**Electron affinity, band gap and ionisation energy of films that contain germanium**

For 9 films that contain germanium, the electron affinity, band gap and ionisation energy were calculated at the PBEsol level in Quantum ESPRESSO. The results are tabulated below.

| crystal | crystal structure | film | electron affinity (eV) | band gap (eV) | ionisation energy (eV) |
|---|---|---|---|---|---|
| Si3Ge2Sn(100) | Imm2 | 4.0 Å, H-capped | 3.3 | 1.46 | 4.7 |
| Ti2GeO6(001) | C2 | 5.9 Å | 3.6 | 3.40 | 7.0 |
| Si2GeC(010) | Cm | 6.8 Å | 4.7 | 0.31 | 5.0 |
| GeSnO4(100) | P-42_1m | 9.2 Å | 6.3 | 1.66 | 8.0 |
| GeSn(10-10) | wurtzite | 11.2 Å, H-capped | 3.9 | 0.41 | 4.4 |
| SiGe(110) | zinc blende | 13.8 Å, H-capped | 3.6 | 0.83 | 4.4 |
| Si2Ge2SbN3O2(100) | – | 10 Å, Sb at the surface | 3.4 | 1.09 | 4.5 |
| Ge2SnO6(001) | C2/c | 8.0 Å | 6.0 | 1.07 | 7.1 |
| TiGe2O6(001) | C2 | 17.3 Å | 4.3 | 3.95 | 8.2 |

- As a rule, where the band gap was larger, the ionisation energy was higher too.
- Against the tendency, Si3Ge2Sn(100) shows a larger band gap than Ge2SnO6(001) (1.46 eV vs. 1.07 eV), while its ionisation energy is lower (4.7 eV vs. 7.1 eV).
- Comparing SiGe(110) with Si2GeC(010) gave one more exception. For SiGe(110), the band gap was larger (0.83 eV as opposed to 0.31 eV), whereas the ionisation energy was lower (4.4 eV as opposed to 5.0 eV).
- Similar band gap did not mean similar ionisation energy here: Si2Ge2SbN3O2(100) and Ge2SnO6(001) had 1.09 eV and 1.07 eV, but 4.5 eV and 7.1 eV.